Listed here are 9 point defects in crystals that contain cadmium together with their maximum atomic spin moment and gap between filled and empty levels, which were obtained from HSEsol calculations in VASP 6.6.1. The geometries used here come from an earlier relaxation with PBE.

| crystal | crystal structure | defect | max. spin moment of an atom (μB) | gap between filled and empty levels (eV) |
|---|---|---|---|---|
| CdCl2 | – | Cd vacancy, sheet, cell of 35 atoms | 0.214 | 0.23 |
| MgZn3Cd2O6 | C222 | Zn vacancy (site 2 of 2), cell of 23 atoms | 0.445 | 1.06 |
| Zn3CdO4 | P3m1 | Cd vacancy, cell of 31 atoms | 0.555 | 0.39 |
| ZnCdSeS | P3m1 | N-doped, −1% biaxial strain in the (0001) plane, cell of 36 atoms | 0.187 | 0.09 |
| MgCdS2 | P3m1 | Mn-doped, cell of 36 atoms | 4.436 | 2.78 |
| CdHgSeS | R3m | Hg vacancy, cell of 27 atoms | 0.116 | 0.06 |
| CdSe | zinc blende | In-doped, cell of 32 atoms | 0.060 | 0.00 |
| Sc2CdS4 | I-4 | Zn-doped, cell of 35 atoms | 0.126 | 0.35 |
| CdZnS2 | P3m1 | Zn vacancy, cell of 35 atoms | 0.189 | 0.25 |

At the upper end of the range of gap between filled and empty levels lies Mn-doped MgCdS2 with 2.78 eV, and at the lower end In-doped CdSe with 0.00 eV. Moving to entries with a larger maximum atomic spin moment, one usually finds that the gap between filled and empty levels is larger as well. This does not hold for the Cd vacancy in CdCl2 compared with Zn-doped Sc2CdS4. With a larger maximum atomic spin moment, 0.214 μB versus 0.126 μB, the Cd vacancy in CdCl2 nonetheless has a smaller gap between filled and empty levels, 0.23 eV versus 0.35 eV. The 3 crystals that contain selenium have a mean gap between filled and empty levels of 0.05 eV, compared with 0.84 eV for the rest.